Calculated Poisson's ratio, density and Young's modulus of crystals that contain cobalt

The following table gathers 8 crystals that contain cobalt. For each of them, the Poisson's ratio, density and Young's modulus were obtained by calculation with PET-OMat-S in UPET.

```
crystal            Poisson's ratio  density (g/cm³)  Young's modulus (GPa)
FeCoPt2 (Pmmm)              -0.098            15.99                    236
Co2Ni3 (Immm)                0.278             9.06                    248
TbCoAgB2 (I-4m2)             0.286             8.96                    192
NbV5CoRh (Pmm2)              0.307             7.67                    235
ThCoPb (P-62m)               0.335            12.38                    103
FeCoNi2Si8 (P4mm)            0.345             4.86                    135
CaZrCo10 (P6/mmm)            0.390             7.45                     90
Co2Cu2AsP (P4mm)             0.423             7.90                     72
```

The density spans a range from 4.86 g/cm³ for FeCoNi2Si8 up to 15.99 g/cm³ for FeCoPt2. The density tends to run against the Poisson's ratio. Crystals whose Poisson's ratio is higher mostly show a lower density, though not in every case. The tendency does not hold for ThCoPb and TbCoAgB2. Here the crystal with the higher Poisson's ratio, ThCoPb (0.335 against 0.286), has the higher density: 12.38 g/cm³ against 8.96 g/cm³. The same kind of exception appears when Co2Cu2AsP is set beside FeCoNi2Si8. Here Co2Cu2AsP has the higher Poisson's ratio (0.423, compared with 0.345), and yet its density is higher (7.90 g/cm³, compared with 4.86 g/cm³).